Band gaps of crystals of space group P-3m1 that contain selenium

The table below lists the band gaps of 6 crystals of space group P-3m1 that contain selenium, as calculated with rev-vdW-DF2 in VASP 6.6.1. These calculations start from structures relaxed in a preceding step with PBE+D3(BJ). Unlike the other columns, the mean atomic mass comes from the formula of each crystal rather than from the calculations.

```
crystal   mean atomic mass (u)  band gap (eV)
MoSeS                     69.0           0.54
W2Te3Se                  138.2           0.53
HfSnSe4                  102.2           0.24
TiPtSe4                   93.1           0.00
HfPtSe4                  114.9           0.00
TiSn2Se6                  84.3           0.00
```

Sorting the table by band gap does not bring the mean atomic mass into any recognisable order. With band gap values of 0.54 eV and 0.53 eV, MoSeS and W2Te3Se are close in this respect, but their mean atomic mass values of 69.0 u and 138.2 u set them clearly apart.